Crystals that contain platinum: densities of states near the Fermi level

For 14 crystals that contain platinum we calculated densities of states near the Fermi level with LDA, using FLEUR MaX-R8.1, and collected the results in the table. The crystal structures had been relaxed with PBE+D3(BJ) before these calculations. Unlike the other columns, the mean atomic mass comes from the formula and was not calculated.

| crystal | structure | DOS within 0.2 eV of the Fermi level (states/eV per atom) | mean atomic mass (u) |
|---|---|---|---|
| HfPtSe4 | P-3m1 | 0.150 | 114.91 |
| TaPtSe2S2 | P-3m1 | 0.351 | 99.68 |
| PtSnSe4 | P-3m1 | 0.193 | 104.95 |
| PtTeS | P6_3mc | 0.542 | 118.25 |
| TaPtTe2Se2 | P2/m | 0.600 | 131.53 |
| TiPtSe3S | P3m1 | 0.322 | 85.32 |
| PtSnTe4 | P-3m1 | 0.482 | 137.36 |
| PtSb2 | P-3m1 | 0.514 | 146.20 |
| PtAs2 | P-3m1 | 0.417 | 114.97 |
| Pt3Te2Se4 | P3m1 | 0.340 | 128.48 |
| PtP2 | P-3m1 | 0.354 | 85.68 |
| HfPt2Se6 | P-3m1 | 0.141 | 115.83 |
| TiPt2Se6 | P-3m1 | 0.277 | 101.32 |
| NbPtS4 | C2/m | 0.611 | 69.37 |

Knowing the mean atomic mass of a crystal in this table tells little about its density of states near the Fermi level. A close match in mean atomic mass does not mean a close density of states near the Fermi level: HfPtSe4 (114.91 u, 0.150 states/eV per atom) and PtAs2 (114.97 u, 0.417 states/eV per atom) show this. Replacing one element by its heavier group neighbours, as in PtP2 0.354 states/eV per atom, PtAs2 0.417 states/eV per atom, PtSb2 0.514 states/eV per atom, increases the density of states near the Fermi level each time. The 8 crystals that contain selenium have a mean density of states near the Fermi level of 0.297 states/eV per atom. The others average 0.487 states/eV per atom. Not all of the crystals listed here are necessarily possible to make, and calculations of this kind cannot tell. Some exist only on paper.